For each of 8 single layers, the table gives band gap, maximum atomic spin moment and ionisation energy. These are HSE06 results obtained with Quantum ESPRESSO 7.5. Before these calculations, all structures had been relaxed with PBE.

<table>
<tr><th>crystal</th><th>band gap (eV)</th><th>max. spin moment of an atom (μB)</th><th>ionisation energy (eV)</th></tr>
<tr><td>CrPS4</td><td>2.200</td><td>2.854</td><td>6.7</td></tr>
<tr><td>CrI2Cl</td><td>2.238</td><td>2.974</td><td>7.1</td></tr>
<tr><td>CrBr3</td><td>2.922</td><td>2.983</td><td>7.6</td></tr>
<tr><td>MnI2</td><td>3.460</td><td>4.644</td><td>6.8</td></tr>
<tr><td>CoCl2</td><td>3.688</td><td>2.648</td><td>8.1</td></tr>
<tr><td>CrCl3</td><td>3.736</td><td>2.798</td><td>8.4</td></tr>
<tr><td>CrPO4</td><td>4.255</td><td>2.512</td><td>9.2</td></tr>
<tr><td>MnCl2</td><td>4.655</td><td>4.513</td><td>7.9</td></tr>
</table>

The table shows a tendency toward a higher ionisation energy in crystals with a larger band gap. Against the tendency: band gap 4.655 eV for MnCl2 and 3.736 eV for CrCl3, ionisation energy 7.9 eV and 8.4 eV. The ionisation energy of MnCl2 is thus lower despite its larger band gap.